The table that follows gathers 7 crystals of space group P-43m together with their Young's modulus and lattice parameter a. The values are not measured but calculated, with r2SCAN+D4 as implemented in the unnamed plane-wave code.

| crystal | Young's modulus (GPa) | a (Å) |
|---|---|---|
| CuAg3Br4 | 5 | 6.06 |
| Cu3AgBr4 | 15 | 5.77 |
| GaIn3As4 | 83 | 5.98 |
| Al3BP4 | 162 | 5.24 |
| Ga3InAs4 | 104 | 5.76 |
| Al3BN4 | 389 | 4.18 |
| Al3BAs4 | 137 | 5.45 |

No crystal in the table exceeds Al3BN4 in Young's modulus (389 GPa), and none falls below CuAg3Br4 (5 GPa). By and large, lattice parameter a and Young's modulus run against each other in this table.

Consider GaIn3As4 and Cu3AgBr4. The lattice parameter a is 5.98 Å for GaIn3As4 and 5.77 Å for Cu3AgBr4, so GaIn3As4 has the larger lattice parameter a. Its Young's modulus, however, is higher: 83 GPa, as against 15 GPa. Among the crystals that contain boron, of which there are 3, the Young's modulus averages 229 GPa, while among the rest it averages 52 GPa.